# Computed change in volume per atom and distance to the site's neighbours for point defects in crystals that contain arsenic

The table lists the change in volume per atom and distance to the site's neighbours of 7 point defects in crystals that contain arsenic, calculated with PBE+D4 in CP2K.

| crystal | crystal structure | defect | change in volume (%) | mean distance to neighbours (Å) |
|---|---|---|---|---|
| Mg2AsH | P4/mmm | Te-doped, cell of 32 atoms | 2.94 | 2.95 |
| InAs | I-4m2 | 12.5% S, −1% biaxial strain in the (001) plane | 0.54 | 2.68 |
| Al4Ga2Sb3As3 | Cm | 11.1% Se | -0.60 | 2.57 |
| Ga2In2SbAs3 | Pm | Zn-doped, cell of 32 atoms | -1.87 | 2.52 |
| Al2In3As5 | Cm | P-doped, cell of 30 atoms | -0.78 | 2.52 |
| Al4BSbAs4 | Cm | 25% Zn | -1.33 | 2.46 |
| Ga2InAsP2 | P3m1 | N-doped, cell of 24 atoms | -3.82 | 2.11 |

For distance to the site's neighbours, the extremes were Te-doped Mg2AsH at 2.95 Å and N-doped Ga2InAsP2 at 2.11 Å. As a tendency, crystals with a larger change in volume per atom also showed a larger distance to the site's neighbours. A counterexample was Al4BSbAs4 with 25% Zn compared with Zn-doped Ga2In2SbAs3. Its change in volume per atom of -1.33 % exceeded the -1.87 % of Zn-doped Ga2In2SbAs3, but its distance to the site's neighbours of 2.46 Å was smaller than the 2.52 Å of Zn-doped Ga2In2SbAs3.